### Crystals that contain silicon: minimum direct gap, mean nearest-neighbour distance and density

The table lists 17 crystals that contain silicon with their minimum direct gap, mean nearest-neighbour distance and density, calculated with LDA in ABINIT 10.8.3.

| crystal | structure | minimum direct gap (eV) | mean nearest-neighbour distance (Å) | density (g/cm³) |
|---|---|---|---|---|
| VCoSi | half-Heusler | 0.9 | 2.302 | 6.101 |
| Si2GeSnO8 | Cmmm | 2.9 | 1.805 | 5.773 |
| CrSi2 | P6_222 | 0.5 | 2.435 | 5.288 |
| Si3GeO8 | Cmmm | 4.3 | 1.765 | 4.945 |
| ZrSi3O8 | P2/m | 1.2 | 1.798 | 4.796 |
| SiSn | R-3m | 0.4 | 2.451 | 4.653 |
| CaSiO3 | cubic perovskite | 5.5 | 1.911 | 4.388 |
| TiSi3O8 | Cmmm | 1.7 | 1.776 | 4.382 |
| SiO2 | rutile | 6.0 | 1.750 | 4.372 |
| CaZnSi2O6 | C2/c | 4.5 | 1.715 | 4.035 |
| CaMgSi2O6 | C2/c | 5.4 | 1.714 | 3.413 |
| HfSiO4 | F-43m | 4.8 | 1.658 | 3.365 |
| SiC | zinc blende | 4.6 | 1.873 | 3.290 |
| SnSiO4 | F-43m | 3.1 | 1.647 | 2.671 |
| TiSi2O6 | C222 | 4.4 | 1.625 | 2.421 |
| Si3SnO8 | R3m | 3.3 | 1.617 | 2.412 |
| ZrSiO4 | F-43m | 4.8 | 1.664 | 2.225 |

VCoSi has the highest density (6.101 g/cm³) and ZrSiO4 the lowest density (2.225 g/cm³). As a rule, the density rises with the mean nearest-neighbour distance in this table. Against the tendency, the density of SiSn is lower than that of Si2GeSnO8 (4.653 g/cm³ against 5.773 g/cm³), although SiSn has the larger mean nearest-neighbour distance (2.451 Å against 1.805 Å). SiC and Si3GeO8 likewise depart from the tendency. The mean nearest-neighbour distance of SiC is larger (1.873 Å against 1.765 Å), but its density, at 3.290 g/cm³, is lower than the 4.945 g/cm³ of Si3GeO8. Split by whether they contain oxygen, the crystals give mean densities of 3.784 g/cm³ (13 crystals) and 4.833 g/cm³ (the rest).